Computed elastic constant C44 and elastic constant C11 for a set of crystals of two elements

For 16 crystals of two elements, we report the elastic constant C44 and elastic constant C11 as obtained from calculations with PBE, run in SIESTA 5.4.2.

| crystal | structure | C44 (GPa) | C11 (GPa) |
|---|---|---|---|
| TaN | WC type | 240 | 643.63 |
| Ir3Si | Cu3Au type | 173 | 420.90 |
| ZrH2 | I4/mmm | 33 | 227.23 |
| FePd3 | Cu3Au type | 85 | 211.65 |
| SrO | rock salt | 60 | 185.24 |
| ScN | zinc blende | 69 | 171.14 |
| LuH2 | fluorite | 79 | 149.33 |
| AlP | wurtzite | 37 | 145.92 |
| AlP | zinc blende | 60 | 123.31 |
| Ti3Sn | Cu3Au type | 84 | 119.37 |
| AlAs | zinc blende | 52 | 103.05 |
| AuBi2 | fluorite | 5 | 88.73 |
| AlSb | zinc blende | 37 | 76.57 |
| CdTe | zinc blende | 15 | 44.64 |
| Li2La | P6/mmm | 12 | 37.05 |
| BaCa3 | Fm-3m | 15 | 21.68 |

Across the table, crystals with a higher elastic constant C11 tend to have a higher elastic constant C44 as well, although the trend is not strict. Set against Ti3Sn, ZrH2 breaks the pattern: with 227.23 GPa its elastic constant C11 is higher than the 119.37 GPa of Ti3Sn, but with 33 GPa its elastic constant C44 is lower than the 84 GPa of Ti3Sn. In the series AlP (zinc blende) 60 GPa, AlAs 52 GPa, AlSb 37 GPa, where only one element changes as it moves down its group, the elastic constant C44 falls at every step.